## Computed volume per atom, formation energy and density of crystals of space group P-43m that contain carbon

Using SevenNet at the SevenNet-l3i5 level, we obtain the volume per atom, formation energy and density of 7 crystals of space group P-43m that contain carbon, listed in the table. Unlike the other columns, the mean atomic mass results from the formula alone.

```
crystal  volume per atom (Å³)  formation energy (eV/atom)  density (g/cm³)  mean atomic mass (u)
GeSn4C3                 19.01                        0.71              6.4                    73
SiSn3C4                 14.71                        0.57              6.1                    54
Mo3SiC4                 12.12                        0.41              6.2                    45
Ge3Sn4C                 25.67                        0.33              5.7                    88
Ge7C                    21.00                        0.28              5.1                    65
Zr3SiC4                 15.31                       -0.07              4.7                    44
Ti3SiC4                 12.65                       -0.13              3.6                    27
```

The mean atomic mass and the volume per atom tend to move together: where the mean atomic mass is higher, the volume per atom is usually larger too. GeSn4C3 departs from this tendency. Its mean atomic mass is higher than that of Ge7C (73 u against 65 u), but its volume per atom is smaller (19.01 Å³ against 21.00 Å³).

The volume per atom spans from 12.12 Å³ for Mo3SiC4 to 25.67 Å³ for Ge3Sn4C. Averaging over the 3 crystals that contain germanium, we obtain a volume per atom of 21.89 Å³. The remaining crystals average 13.70 Å³.